Results for crystals that contain palladium: mean nearest-neighbour distance, minimum optical phonon frequency and maximum zone-centre phonon frequency without LO shift

For 8 crystals that contain palladium, the mean nearest-neighbour distance, minimum optical phonon frequency and maximum zone-centre phonon frequency without LO shift were calculated in CP2K at the PBE level and are listed in the table.

| crystal | mean nearest-neighbour distance (Å) | min. optical phonon at Γ (cm⁻¹) | max. phonon at Γ, no LO shift (cm⁻¹) |
|---|---|---|---|
| LaPd2Ge2 (I4/mmm) | 2.7211 | 45 | 209 |
| AuPd (P4/mmm) | 2.8624 | 119 | 181 |
| ZnAl6Pd (Pmmm) | 2.7451 | −132 | 324 |
| PdTe2 (CdI2 type) | 2.7567 | 77 | 177 |
| Li2PdI6 (I4/mmm) | 2.9772 | −177 | 198 |
| PdWGe (P-62m) | 2.5044 | −43 | 290 |
| PdSb (NiAs type) | 2.8071 | 83 | 183 |
| AlNiPdBi (Pmn2_1) | 2.6080 | 55 | 279 |

The highest minimum optical phonon frequency in the table belongs to AuPd (119 cm⁻¹), the lowest to Li2PdI6 (−177 cm⁻¹). There is a general tendency for the maximum zone-centre phonon frequency without LO shift to be lower in crystals where the minimum optical phonon frequency is higher. An exception appears with PdWGe, whose minimum optical phonon frequency of −43 cm⁻¹ exceeds that of Li2PdI6 (−177 cm⁻¹). Its maximum zone-centre phonon frequency without LO shift, 290 cm⁻¹, is nevertheless higher than that of Li2PdI6, 198 cm⁻¹. In this table, a negative phonon frequency marks an imaginary mode, so the structure as given is not stable.